Below are the minimum direct gap, mean nearest-neighbour distance and electron affinity of 9 films that contain silicon. Each value was computed with PBEsol in VASP 6.6.1.

| crystal | crystal structure | film | minimum direct gap (eV) | mean nearest-neighbour distance (Å) | electron affinity (eV) |
|---|---|---|---|---|---|
| CdSiCS(11-20) | P3m1 | 8.3 Å | 0.886 | 2.0322 | 4.0 |
| MgSiO3(001) | C2/c | 4.9 Å | 3.396 | 1.6977 | 2.4 |
| SiO2(110) | rutile | 5.9 Å | 4.121 | 1.7025 | 4.0 |
| Li4SiGeO6(010) | Cm | 4.7 Å | 4.076 | 1.7401 | 1.9 |
| Mg5Si5Bi2As8(11-20) | – | 10 Å, Bi at the surface | 0.300 | 2.4106 | 4.2 |
| Si2Ge2SbN3O2(100) | – | 10 Å, Sb at the surface | 1.088 | 1.8115 | 3.4 |
| MgSiN2(110) | I-42d | 8.1 Å | 2.669 | 1.7924 | 2.8 |
| Y2Si3N4O3(100) | P-42_1m | 7.6 Å | 1.430 | 1.7322 | 3.1 |
| ZnSiN2(11-20) | R3m | 6.1 Å | 1.507 | 1.7497 | 4.2 |

Sorted by mean nearest-neighbour distance, the crystals fall roughly into the reverse order by minimum direct gap. A larger mean nearest-neighbour distance usually comes with a smaller minimum direct gap. The tendency does not hold for MgSiN2(110) and Y2Si3N4O3(100). The mean nearest-neighbour distance of MgSiN2(110), 1.7924 Å, is larger than that of Y2Si3N4O3(100), 1.7322 Å, but its minimum direct gap, 2.669 eV, is larger than the 1.430 eV of Y2Si3N4O3(100). With mean nearest-neighbour distances of 1.7401 Å and 1.7322 Å, Li4SiGeO6(010) and Y2Si3N4O3(100) are almost equal in mean nearest-neighbour distance. Their minimum direct gaps, 4.076 eV and 1.430 eV, are not.